**Table of minimum direct gaps for crystals of space group I-4m2**

The table below lists the minimum direct gaps of 11 crystals of space group I-4m2, calculated with GLLB-SC in GPAW 26.7.0. The calculations start from structures that had been relaxed beforehand with PBE. The mean atomic mass is not a result of the calculations but follows directly from the formula.

\begin{tabular}{lrr}
\hline
crystal & minimum direct gap (eV) & mean atomic mass (u) \\
\hline
AlGa2SbAs2 & 0.51 & 73.01 \\
ZnCd2Se3 & 1.42 & 87.85 \\
ZnCd2Te3 & 1.29 & 112.17 \\
HfTiO4 & 4.55 & 48.39 \\
AlGa2As3 & 1.27 & 65.20 \\
ScSnSe2I & 1.32 & 89.70 \\
Li2TiPbO4 & 2.49 & 41.62 \\
ZnCd2S3 & 2.45 & 64.40 \\
Sc2GeS4 & 1.68 & 41.54 \\
VAlO4 & 1.68 & 23.65 \\
ZrTiO4 & 4.55 & 33.85 \\
\hline
\end{tabular}

Where the mean atomic mass is higher, the minimum direct gap is mostly smaller. Not every pair follows the pattern. For HfTiO4 and VAlO4, the mean atomic masses are 48.39 u and 23.65 u, so HfTiO4 has the higher mean atomic mass, yet the minimum direct gaps are 4.55 eV and 1.68 eV, and the minimum direct gap of HfTiO4 is the larger one. A further case of this kind is ZnCd2Se3 compared with AlGa2As3. Although ZnCd2Se3 has the higher mean atomic mass of the two, at 87.85 u against 65.20 u, its minimum direct gap is larger, at 1.42 eV against 1.27 eV. Moving one element down its group gives the series ZnCd2S3 2.45 eV, ZnCd2Se3 1.42 eV, ZnCd2Te3 1.29 eV, and along it the minimum direct gap drops with each step. The 3 crystals that contain titanium have a mean minimum direct gap of 3.86 eV, and the others one of 1.45 eV.